Distance to the site's neighbours, change in volume per atom and substitution energy for point defects in crystals that contain arsenic

We calculated the distance to the site's neighbours, change in volume per atom and substitution energy of 12 point defects in crystals that contain arsenic with PET-OMat-S, using UPET 0.3.1. The values are collected below.

```json
[
  {"crystal": "InB2AsP2", "crystal structure": "I-4m2", "defect": "Te-doped, cell of 30 atoms", "mean distance to neighbours (Å)": 2.3708, "change in volume (%)": 3.2, "substitution energy (eV)": 1.59},
  {"crystal": "CsCo2As2", "crystal structure": "I4/mmm", "defect": "Cu-doped, cell of 25 atoms", "mean distance to neighbours (Å)": 2.4143, "change in volume (%)": 1.8, "substitution energy (eV)": 0.93},
  {"crystal": "Ga5As4P", "crystal structure": "Imm2", "defect": "Ge-doped, cell of 30 atoms", "mean distance to neighbours (Å)": 2.4350, "change in volume (%)": 0.1, "substitution energy (eV)": 0.97},
  {"crystal": "Hf4BiAsP2", "crystal structure": "P-6m2", "defect": "Ta-doped, cell of 32 atoms", "mean distance to neighbours (Å)": 2.4724, "change in volume (%)": -0.6, "substitution energy (eV)": 1.33},
  {"crystal": "NiSiAs", "crystal structure": "half-Heusler", "defect": "Ga-doped, cell of 24 atoms", "mean distance to neighbours (Å)": 2.5251, "change in volume (%)": 0.4, "substitution energy (eV)": -0.50},
  {"crystal": "AlGa2AsP2", "crystal structure": "P3m1", "defect": "Se-doped, cell of 24 atoms", "mean distance to neighbours (Å)": 2.5504, "change in volume (%)": 0.4, "substitution energy (eV)": -0.21},
  {"crystal": "In5As2P3", "crystal structure": "Imm2", "defect": "Sn-doped, cell of 30 atoms", "mean distance to neighbours (Å)": 2.6243, "change in volume (%)": 0.4, "substitution energy (eV)": 0.46},
  {"crystal": "Al5As4P", "crystal structure": "R3m", "defect": "In-doped, cell of 30 atoms", "mean distance to neighbours (Å)": 2.6259, "change in volume (%)": 1.5, "substitution energy (eV)": 0.64},
  {"crystal": "AlInBiAs", "crystal structure": "R3m", "defect": "Se-doped, cell of 28 atoms", "mean distance to neighbours (Å)": 2.7780, "change in volume (%)": 1.2, "substitution energy (eV)": -0.42},
  {"crystal": "GaInSbAs", "crystal structure": "P3m1", "defect": "Pb-doped, cell of 36 atoms", "mean distance to neighbours (Å)": 2.9223, "change in volume (%)": 2.1, "substitution energy (eV)": 0.53},
  {"crystal": "Ba2MgAs2", "crystal structure": "Cmc2_1", "defect": "Sr-doped, cell of 30 atoms", "mean distance to neighbours (Å)": 3.3047, "change in volume (%)": -1.0, "substitution energy (eV)": -0.12},
  {"crystal": "Sr4As2O", "crystal structure": "I4/mmm", "defect": "Te-doped, cell of 35 atoms", "mean distance to neighbours (Å)": 3.5087, "change in volume (%)": 1.2, "substitution energy (eV)": -0.62}
]
```

The distance to the site's neighbours and the substitution energy tend to move in opposite directions: where the distance to the site's neighbours is larger, the substitution energy is usually lower. Pb-doped GaInSbAs and Ga-doped NiSiAs break the pattern. Pb-doped GaInSbAs has the larger distance to the site's neighbours, 2.9223 Å to 2.5251 Å, but its substitution energy is higher, 0.53 eV to −0.50 eV. Defect energies are given for neutral defects, with atoms exchanged with the pure elements.